Computed elastic constant C12, lattice parameter a and longitudinal speed of sound of crystals with the cubic perovskite structure

The table lists 12 crystals with the cubic perovskite structure with their elastic constant C12, lattice parameter a and longitudinal speed of sound. All values were calculated with PET-MAD-S 1.6 in UPET 0.3.1.

| crystal | C12 (GPa) | a (Å) | longitudinal speed of sound (km/s) |
|---|---|---|---|
| CsPbI3 | 4.5 | 6.347 | 2.31 |
| KTaSe3 | 34.7 | 5.081 | 4.56 |
| KTaS3 | 44.1 | 4.840 | 5.72 |
| CsMgF3 | 53.6 | 4.192 | 5.20 |
| NaMoSe3 | 66.7 | 4.987 | 3.94 |
| KTaO3 | 75.4 | 3.994 | 6.96 |
| SrSnO3 | 79.6 | 4.061 | 6.86 |
| BaTaO3 | 80.5 | 4.086 | 5.89 |
| NaMoO3 | 86.4 | 3.864 | 7.97 |
| SrTiO3 | 98.0 | 3.906 | 8.02 |
| SrGeO3 | 114.7 | 3.806 | 7.71 |
| MoPbO3 | 149.5 | 3.989 | 5.45 |

As a rule, a higher elastic constant C12 comes with a smaller lattice parameter a. The trend is clear but not strict. BaTaO3 and KTaO3 go against this tendency. BaTaO3 has the higher elastic constant C12 of the two (80.5 GPa against 75.4 GPa). Yet its lattice parameter a is larger (4.086 Å against 3.994 Å). MoPbO3 and NaMoO3 form one more exception. With 149.5 GPa, MoPbO3 has a higher elastic constant C12 than NaMoO3 with 86.4 GPa. Even so, MoPbO3 has a larger lattice parameter a, at 3.989 Å against 3.864 Å.